The following table summarizes the surface energy, band gap, density of states near the Fermi level and mean nearest-neighbour distance calculated for 11 films with (010) faces that contain aluminium, where every calculation used PBE in VASP.

```
crystal        crystal structure    film  surface energy (J/m²)  band gap (eV)  DOS within 0.2 eV of the Fermi level (states/eV per atom)  mean nearest-neighbour distance (Å)
Al3Ni(010)                  Pnma  11.1 Å                  1.518            0.0                                                      0.363                               2.4159
TiAl2(010)                  Cmmm   6.1 Å                  1.571            0.0                                                      0.445                               2.7414
Al6Co(010)                  Immm   3.8 Å                  1.081            0.0                                                      0.491                               2.4824
AlNiCu(010)                 Imm2   9.8 Å                  1.820            0.0                                                      0.520                               2.4784
Al2Ni(010)                P2_1/m   7.0 Å                  1.110            0.0                                                      0.542                               2.3876
Al2NiAg(010)                C2/m   5.7 Å                  1.225            0.0                                                      0.560                               2.5053
TiAl6W(010)                 C2/m   5.7 Å                  1.831            0.0                                                      0.595                               2.6671
TaAl(010)                   Cmmm  10.5 Å                  1.997            0.0                                                      0.601                               2.7884
Al2CoPt2(010)               Imm2   7.4 Å                  1.685            0.0                                                      0.690                               2.4478
AlMo3(010)                  Immm   6.6 Å                  2.424            0.0                                                      0.907                               2.6467
Al2CoNi2(010)               Imm2   3.5 Å                  1.884            0.0                                                      1.159                               2.3902
```

Among the crystals in the table, AlMo3(010) has the highest surface energy (2.424 J/m²), whereas Al6Co(010) has the lowest (1.081 J/m²). A higher surface energy is mostly found in crystals whose density of states near the Fermi level is also higher. For Al2Ni(010) and TiAl2(010) the tendency does not hold. With 0.542 states/eV per atom, the density of states near the Fermi level of Al2Ni(010) is higher than the 0.445 states/eV per atom of TiAl2(010), yet its surface energy, 1.110 J/m², is lower than 1.571 J/m².